### Films that contain gallium: calculated band gap, surface energy, ionisation energy and electron affinity

The table below lists the calculated band gap, surface energy, ionisation energy and electron affinity of 9 films that contain gallium. All values were obtained with PBE in VASP.

| crystal | crystal structure | film | band gap (eV) | surface energy (J/m²) | ionisation energy (eV) | electron affinity (eV) |
|---|---|---|---|---|---|---|
| Al3GaPN3(11-20) | P3m1 | 8.3 Å | 0.648 | 0.81 | 4.57 | 3.9 |
| AlGa2P3(010) | Imm2 | 5.8 Å | 0.476 | 0.78 | 5.58 | 5.1 |
| Al3Ga2As2P3(100) | Imm2 | 7.9 Å | 1.320 | 0.74 | 5.44 | 4.1 |
| AlGa2As3(100) | I-4m2 | 10.2 Å | 0.834 | 0.62 | 5.05 | 4.2 |
| Ga2In3As3P2(11-20) | R3m | 6.3 Å | 0.592 | 0.52 | 5.10 | 4.5 |
| AlGa3Sb2As2(11-20) | P3m1 | 6.3 Å | 0.493 | 0.44 | 5.02 | 4.5 |
| Ga2In3As2P3(010) | Cm | 4.1 Å | 1.755 | 0.42 | 5.33 | 3.6 |
| CsGaS2(001) | C2/c | 11.0 Å | 2.642 | 0.34 | 5.23 | 2.6 |
| Ga2Te3(010) | Cc | 6.4 Å | 0.555 | 0.25 | 4.97 | 4.4 |

The data give no clear sign that the surface energy depends on the band gap in this set. The 5 crystals that contain aluminium have a mean surface energy of 0.68 J/m², while the others average 0.38 J/m².